Here are 11 point defects in crystals that contain cadmium. Their defect formation energy, maximum shift of a host atom and maximum gap near the Fermi level were calculated with PBEsol in VASP.

```
crystal     crystal structure                                            defect  defect formation energy (eV)  max. shift of a host atom (Å)  max. gap near the Fermi level (eV)
Mg2ZnCdS4                 R3m               Mg-on-Zn antisite, cell of 32 atoms                          -1.3                            0.1                                 2.0
Zn2Cd2Se3S                 Pm  S-on-Se antisite (site 3 of 3), cell of 32 atoms                          -0.1                            0.1                                 0.8
Zn4CdS5                   R3m        Zn vacancy (site 4 of 4), cell of 29 atoms                           4.2                            0.1                                 1.6
CdSb2O6                 P-31m                       O vacancy, cell of 26 atoms                           3.5                            0.1                                 1.3
Ga2CdO4                spinel               Ga-on-Cd antisite, cell of 28 atoms                          -0.6                            0.2                                 1.5
CdO               zinc blende                       O vacancy, cell of 31 atoms                           2.4                            0.3                                 1.1
Cd4Se3S                  P3m1        Cd vacancy (site 3 of 4), cell of 31 atoms                           3.2                            0.3                                 0.7
Zn2CdHgS4                P3m1        S vacancy (next to 4 Zn), cell of 31 atoms                           3.6                            0.6                                 1.0
Cd2TeSe                 P-4m2               Cd-on-Te antisite, cell of 32 atoms                           2.3                            0.8                                 0.6
Cd3TeSeS                 P3m1                      Se vacancy, cell of 23 atoms                           2.8                            1.1                                 0.4
Be3Cd3SeS5               P3m1         S vacancy (site 3 of 5), cell of 35 atoms                           4.6                            1.7                                 0.7
```

The maximum gap near the Fermi level ranges from 0.4 eV for the Se vacancy in Cd3TeSeS to 2.0 eV for the Mg-on-Zn antisite in Mg2ZnCdS4. A larger maximum gap near the Fermi level usually goes with a smaller maximum shift of a host atom. Compare the Ga-on-Cd antisite in Ga2CdO4 and the S-on-Se antisite in Zn2Cd2Se3S: the maximum gap near the Fermi level of the Ga-on-Cd antisite in Ga2CdO4 is larger (1.5 eV against 0.8 eV), while its maximum shift of a host atom is larger (0.2 Å against 0.1 Å). Averaged over the 5 crystals that contain selenium, the maximum gap near the Fermi level is 0.6 eV, against 1.4 eV for the rest. Defect energies here are for neutral defects, with atoms exchanged with the pure elements.